Using PET-OMat-S in UPET, we computed the volume per atom and Young's modulus of 13 crystals of three elements. The table summarizes what came out.

```
crystal            volume per atom (Å³)  Young's modulus (GPa)
TaNbMo2 (Imm2)                     16.9                 193.34
Nb2Cr3Mo (R-3m)                    14.9                 143.98
Cu3SbTe4 (Pmm2)                    28.6                  25.79
CaMgB8 (Pmn2_1)                     9.4                 285.63
Pt8SiGe3 (I4/mmm)                  16.8                 151.43
Fe2NiPt2 (I4mm)                    13.3                 125.21
Ni4Hg3Sn3 (P2/m)                   18.3                  88.07
CdZnS2 (P3m1)                      23.1                  61.75
GdCuSb (P6_3/mmc)                  22.7                 110.81
PdPtSi2 (Cc)                       15.2                 164.82
Li2MnCl4 (Cmmm)                    20.3                  31.28
Cd6TeSe5 (P3m1)                    30.9                  40.01
Al2Co2Cu (R3m)                     12.8                 146.29
```

The highest Young's modulus in the table belongs to CaMgB8, and the lowest Young's modulus belongs to Cu3SbTe4. The table shows an inverse tendency between volume per atom and Young's modulus. A larger volume per atom mostly comes with a lower Young's modulus. A counterexample: TaNbMo2 (volume per atom 16.9 Å³, Young's modulus 193.34 GPa) and Fe2NiPt2 (volume per atom 13.3 Å³, Young's modulus 125.21 GPa). The volume per atom of TaNbMo2 is larger, yet its Young's modulus is higher.